This table contains 10 point defects in crystals that contain sulfur and their outward shift of the neighbours and maximum shift of a host atom, each calculated with PBE+D3(BJ) in GPAW 26.7.0.

| crystal | crystal structure | defect | mean outward shift of neighbours (Å) | max. shift of a host atom (Å) |
|---|---|---|---|---|
| Mo4Te3SeS4 | P3m1 | Te vacancy (site 2 of 3), cell of 35 atoms | -0.1 | 0.10 |
| Ga8Se7S | P1 | Ga vacancy (site 3 of 8), cell of 31 atoms | -0.3 | 1.26 |
| GaInS2 | P-6m2 | S vacancy (next to 3 In), cell of 31 atoms | -0.2 | 0.24 |
| GaIn3Se3S | P3m1 | Ga vacancy, cell of 31 atoms | -0.5 | 1.18 |
| TaFeS4 | P-6m2 | Fe vacancy, cell of 23 atoms | -0.2 | 0.32 |
| W2MoSe2S4 | P3m1 | Se vacancy (site 1 of 2), cell of 35 atoms | -0.1 | 0.09 |
| ZrHfSe3S | P3m1 | Hf vacancy, cell of 23 atoms | -0.1 | 0.09 |
| TaMo3S8 | P-6m2 | Ta-on-Mo antisite (site 1 of 2), cell of 36 atoms | 0.0 | 0.04 |
| TaMoSe2S2 | P-6m2 | Se-on-S antisite, cell of 24 atoms | 0.1 | 0.06 |
| ZrTiS4 | P-3m1 | Zr vacancy, +1% biaxial strain in the (0001) plane, cell of 23 atoms | 0.0 | 0.04 |

The largest outward shift of the neighbours in the table belongs to the Se-on-S antisite in TaMoSe2S2, at 0.1 Å. The smallest outward shift of the neighbours belongs to the Ga vacancy in GaIn3Se3S, at -0.5 Å. As a rule, though with exceptions, the crystals with a larger maximum shift of a host atom have a smaller outward shift of the neighbours. The tendency does not hold for the Se-on-S antisite in TaMoSe2S2 and the Ta-on-Mo antisite in TaMo3S8. Although the Se-on-S antisite in TaMoSe2S2 has the larger maximum shift of a host atom, 0.06 Å compared with 0.04 Å, its outward shift of the neighbours of 0.1 Å is larger than the 0.0 Å of the Ta-on-Mo antisite in TaMo3S8. Crystals that contain gallium, 3 in number, average an outward shift of the neighbours of -0.3 Å. The rest average -0.1 Å.